The volume per atom and band gap of 9 crystals that contain bromine follow. They were calculated with VASP 6.6.1, using PBEsol. Mean atomic mass comes from the chemical formula alone, not from the calculations.

```
crystal                     volume per atom (Å³)  mean atomic mass (u)  band gap (eV)
RbK2Ti3P3Br6 (P-62m)                      28.115                    59          0.000
Rb2KTi3P3Br6 (P-62m)                      28.520                    62          0.000
CsScBr3 (cubic perovskite)                30.711                    84          0.000
Cs2PdBr6 (Fm-3m)                          32.824                    95          0.605
Cs2HgBr4 (P2_1)                           39.724                   112          2.331
La2I3Br3 (P-6)                            33.704                   112          2.604
CsKIBr (P4mm)                             46.654                    95          3.919
Na2BrCl (P4/nmm)                          23.953                    40          4.362
CaBrCl (P2_12_12)                         29.696                    52          4.707
```

The largest volume per atom belongs to CsKIBr, at 46.654 Å³. The smallest volume per atom belongs to Na2BrCl, at 23.953 Å³. There is a positive tendency. Where the mean atomic mass is higher, the volume per atom is mostly larger too. An exception: La2I3Br3 has a higher mean atomic mass than CsKIBr (112 u against 95 u). Its volume per atom is smaller all the same (33.704 Å³ against 46.654 Å³). Crystals that contain caesium: 4 entries, mean volume per atom 37.478 Å³. All others: mean volume per atom 28.798 Å³. Measured band gaps are usually larger than those from PBEsol.